This covers 12 crystals that contain arsenic. The maximum zone-centre phonon frequency without LO shift and mean nearest-neighbour distance in the table were all obtained from PBE calculations in the unnamed plane-wave code.

| crystal | structure | max. phonon at Γ, no LO shift (cm⁻¹) | mean nearest-neighbour distance (Å) |
|---|---|---|---|
| RbZn2AsSe | I-4m2 | 206.7 | 2.61 |
| SrPtAs | P6_3/mmc | 206.9 | 2.78 |
| GaInAsP | P-4m2 | 329.9 | 2.50 |
| GaIn4As5 | Imm2 | 230.4 | 2.60 |
| Pd2BiAs | P-6m2 | 174.4 | 2.72 |
| EuPd2As2 | P4/mmm | 204.9 | 2.72 |
| CaAgAs | P-62m | 225.7 | 2.85 |
| Al4As3P | Amm2 | 390.0 | 2.44 |
| Ga3As2P | Cm | 339.3 | 2.43 |
| V3As | Pm-3n | 287.3 | 2.44 |
| In4As3P | Cmm2 | 293.6 | 2.63 |
| In4As2PN | Cm | 463.6 | 2.41 |

At the top end for maximum zone-centre phonon frequency without LO shift is In4As2PN with 463.6 cm⁻¹. At the bottom is Pd2BiAs with 174.4 cm⁻¹. As a rule, a larger mean nearest-neighbour distance goes along with a lower maximum zone-centre phonon frequency without LO shift in this table, though it doesn't hold for every pair. It doesn't hold for CaAgAs and Pd2BiAs. With 2.85 Å against 2.72 Å, CaAgAs has the larger mean nearest-neighbour distance of the two, yet its maximum zone-centre phonon frequency without LO shift (225.7 cm⁻¹) is higher than that of Pd2BiAs (174.4 cm⁻¹). For the 5 crystals that contain phosphorus, the mean maximum zone-centre phonon frequency without LO shift is 363.3 cm⁻¹. For all the others it is 219.5 cm⁻¹. Keep in mind that calculations like these don't tell you whether all of these crystals can actually be made. Some of them exist only on paper.